**A worked example: density and mean nearest-neighbour distance in crystals that contain platinum**

We calculated the density and mean nearest-neighbour distance of 13 crystals that contain platinum with PBEsol, running the calculations in GPAW. The table gathers the results. The mean atomic mass is listed for convenience. It is taken from the formula, not from the calculations.

| crystal | mean atomic mass (u) | density (g/cm³) | mean nearest-neighbour distance (Å) |
|---|---|---|---|
| TiPtSiGe (P2_1) | 85.92 | 9.09 | 2.53 |
| NiPt3Si4 (Pm) | 94.53 | 11.05 | 2.37 |
| Mn2CuPt (F-43m) | 92.13 | 11.57 | 2.58 |
| PtIrO4 (Cmmm) | 75.22 | 11.71 | 1.96 |
| MnFeNiPt (P4mm) | 91.14 | 11.98 | 2.53 |
| CoPt3Si2Ge2 (Pm) | 105.70 | 11.99 | 2.40 |
| Pt4Bi5P3 (R3) | 159.85 | 12.46 | 2.54 |
| PtPb4 (Ccce) | 204.78 | 12.69 | 2.88 |
| Al2PtIr (P4/mmm) | 110.32 | 13.17 | 2.62 |
| VPt (P4/mmm) | 123.01 | 14.76 | 2.67 |
| Pt6SiGe3 (C2/m) | 141.65 | 15.01 | 2.55 |
| CoPt (CsCl type) | 127.01 | 16.04 | 2.58 |
| YPt5 (P6/mmm) | 177.38 | 16.61 | 2.72 |

The largest mean nearest-neighbour distance belongs to PtPb4 (2.88 Å), the smallest to PtIrO4 (1.96 Å). Sort the rows by mean nearest-neighbour distance and the mean atomic mass mostly climbs along with it, so a larger mean nearest-neighbour distance usually means a higher mean atomic mass. The trend breaks for Al2PtIr and Pt4Bi5P3: Al2PtIr has a larger mean nearest-neighbour distance (2.62 Å, against 2.54 Å for Pt4Bi5P3), but the mean atomic mass of Al2PtIr is lower, at 110.32 u against 159.85 u. We can also point to TiPtSiGe and NiPt3Si4 as an exception. The values of mean nearest-neighbour distance are 2.53 Å and 2.37 Å, so TiPtSiGe has the larger mean nearest-neighbour distance. Its mean atomic mass, though, is lower than that of NiPt3Si4, with 85.92 u against 94.53 u. A close match in mean nearest-neighbour distance does not mean a close match in mean atomic mass. With 2.53 Å and 2.54 Å, MnFeNiPt and Pt4Bi5P3 are nearly equal in mean nearest-neighbour distance, yet their mean atomic mass is 91.14 u and 159.85 u.

We cannot tell from these calculations whether all of the crystals can be made. Some of them exist only on paper.